## Calculated band gap and ionisation energy of films with (0001) faces that contain oxygen

The table lists the band gap and ionisation energy of 10 films with (0001) faces that contain oxygen, calculated with PBEsol in Quantum ESPRESSO.

\begin{tabular}{lrrrr}
\hline
crystal & crystal structure & film & band gap (eV) & ionisation energy (eV) \\
\hline
SnO2(0001) & P3\_221 & 8.3 Å & 1.8 & 7.4 \\
AlGa3O6(0001) & – & 9 Å, Al at the surface & 3.1 & 6.9 \\
Ga3NO3(0001) & P6\_3/m & 6.2 Å & 1.7 & 6.3 \\
MgTiO3(0001) & – & 9 Å, Mg at the surface & 3.7 & 6.0 \\
MgTi2SnO6(0001) & – & 9 Å, Sn at the surface & 2.9 & 5.9 \\
La2O3(0001) & P-3m1 & 18.1 Å & 3.9 & 5.5 \\
Rh2O3(0001) & R-3c & 9.2 Å & 0.4 & 5.0 \\
Al5InO9(0001) & – & 13 Å, In at the surface & 2.0 & 4.5 \\
InCu3O2(0001) & R-3m & 13.1 Å & 0.2 & 4.3 \\
ScGa3O6(0001) & – & 9 Å, Sc at the surface & 2.6 & 3.9 \\
\hline
\end{tabular}

The extremes of band gap are La2O3(0001) with 3.9 eV and InCu3O2(0001) with 0.2 eV. In this table the ionisation energy and the band gap show no clear relation.